## Results for crystals of space group P4mm that contain carbon: elastic constant C13, minimum optical phonon frequency and lattice parameter a

For this report I calculated the elastic constant C13, minimum optical phonon frequency and lattice parameter a of 18 crystals of space group P4mm that contain carbon with MACE-MPA-0, using MACE 0.3.16, and the results are collected in the table. I added the mean atomic mass for comparison. It is taken from the formula and is not an output of the calculations.

| crystal | C13 (GPa) | min. optical phonon at Γ (cm⁻¹) | a (Å) | mean atomic mass (u) |
|---|---|---|---|---|
| ZrNb5CN5 | 175.56 | 43 | 3.15 | 53 |
| Hf3MoC2N2 | 157.26 | 89 | 3.22 | 85 |
| TiMoCN | 145.74 | 92 | 3.07 | 42 |
| TiCr2WC2 | 142.52 | 122 | 3.02 | 60 |
| TiNbCN | 142.42 | 108 | 3.10 | 42 |
| ZrFeBC | 115.15 | 75 | 3.40 | 42 |
| YFeBC | 107.54 | 46 | 3.62 | 42 |
| ScCoBC | 102.49 | 89 | 3.41 | 32 |
| ScFeBC | 97.44 | 48 | 3.42 | 31 |
| Mn3Zn2Cr3C2 | 90.97 | 95 | 3.88 | 48 |
| LaB5C | 88.65 | 161 | 4.17 | 29 |
| LuFeBC | 81.87 | 33 | 3.55 | 63 |
| GdB5C | 80.35 | 14 | 4.12 | 32 |
| Ta4CBr | 66.16 | 39 | 3.20 | 136 |
| ScMnBC | 62.72 | 102 | 3.39 | 31 |
| YB5C | 32.60 | 134 | 4.12 | 22 |
| NaTi2AsC | 23.76 | 113 | 4.00 | 41 |
| KTi2PC | 22.54 | 93 | 4.02 | 36 |

The elastic constant C13 ranges from 22.54 GPa for KTi2PC to 175.56 GPa for ZrNb5CN5. When I compared the elastic constant C13 with the lattice parameter a, a higher elastic constant C13 was most of the time linked to a smaller lattice parameter a. An example that breaks the pattern is YFeBC compared with Ta4CBr. Its elastic constant C13 (107.54 GPa) is higher than that of Ta4CBr (66.16 GPa), and still its lattice parameter a (3.62 Å) is larger than the 3.20 Å of Ta4CBr. Mn3Zn2Cr3C2 and ScMnBC also do not follow the pattern. With 90.97 GPa, Mn3Zn2Cr3C2 has the higher elastic constant C13 of the two (ScMnBC has 62.72 GPa), but its lattice parameter a is larger: 3.88 Å for Mn3Zn2Cr3C2 and 3.39 Å for ScMnBC. Whether all of these crystals can be made is not something calculations of this kind can show, and some are known only on paper.